Calculated band gap, mean nearest-neighbour distance and density for crystals of space group P4/nmm

This table covers 14 crystals of space group P4/nmm. Their band gap, mean nearest-neighbour distance and density come from r2SCAN+D3(BJ) calculations run in VASP 6.6.1. No calculation enters the mean atomic mass, which the formula alone fixes.

| crystal | mean atomic mass (u) | band gap (eV) | mean nearest-neighbour distance (Å) | density (g/cm³) |
|---|---|---|---|---|
| ZrSiTe | 82.30 | 0.000 | 2.7755 | 6.12 |
| Bi2Te2O | 137.83 | 0.630 | 2.7167 | 8.16 |
| CuI | 95.22 | 2.072 | 2.6404 | 6.08 |
| ZnSe | 72.18 | 2.093 | 2.5019 | 5.42 |
| LiBeAs | 30.29 | 1.408 | 2.4112 | 3.59 |
| CuSe | 71.26 | 0.000 | 2.4074 | 6.36 |
| BaPbF4 | 70.09 | 4.627 | 2.3791 | 6.81 |
| SrPbF4 | 61.80 | 4.623 | 2.3241 | 6.45 |
| CaPbF4 | 53.88 | 4.556 | 2.2771 | 5.92 |
| PBr5 | 71.75 | 0.000 | 2.2589 | 3.74 |
| SnO | 67.35 | 0.000 | 2.2214 | 6.49 |
| PCl5 | 34.70 | 1.573 | 2.0563 | 2.20 |
| MgSnO2 | 43.75 | 1.741 | 2.0433 | 5.07 |
| CuSnO2 | 53.56 | 0.000 | 2.0060 | 6.32 |

No clear link between the mean atomic mass and the band gap appears in these data. Replacing one element by the next heavier one in its group raises the band gap each time: CaPbF4 4.556 eV, SrPbF4 4.623 eV, BaPbF4 4.627 eV.